## Crystals that contain barium: calculated Debye temperature and bulk modulus

For 8 crystals that contain barium, the Debye temperature and bulk modulus given below were calculated with MACE-MPA-0+D3(BJ) using MACE 0.3.16. These results say nothing about whether each crystal can be made. Several exist only as calculated structures.

| crystal | structure | elastic Debye temperature (K) | bulk modulus (GPa) |
|---|---|---|---|
| Ba2Sr2ZrHf3O12 | P-1 | 474.2 | 158 |
| BaBrClO6 | Cc | 231.1 | 18 |
| Ba2ZrPdO6 | Fm-3m | 449.9 | 141 |
| BaTi2PbO6 | Fm-3m | 536.7 | 178 |
| Ba3ZrSn2O9 | Cmmm | 484.5 | 143 |
| BaSrTi2O6 | Fm-3m | 644.5 | 181 |
| BaSrZr2O6 | Fm-3m | 538.7 | 159 |
| BaSrHf2O6 | Fm-3m | 490.6 | 168 |

Comparing any two crystals, the one with the higher Debye temperature usually has the higher bulk modulus too. For Ba3ZrSn2O9 and Ba2Sr2ZrHf3O12, the Debye temperature is 484.5 K and 474.2 K, and the bulk modulus is 143 GPa and 158 GPa. Here the crystal with the higher Debye temperature has the lower bulk modulus, against the tendency.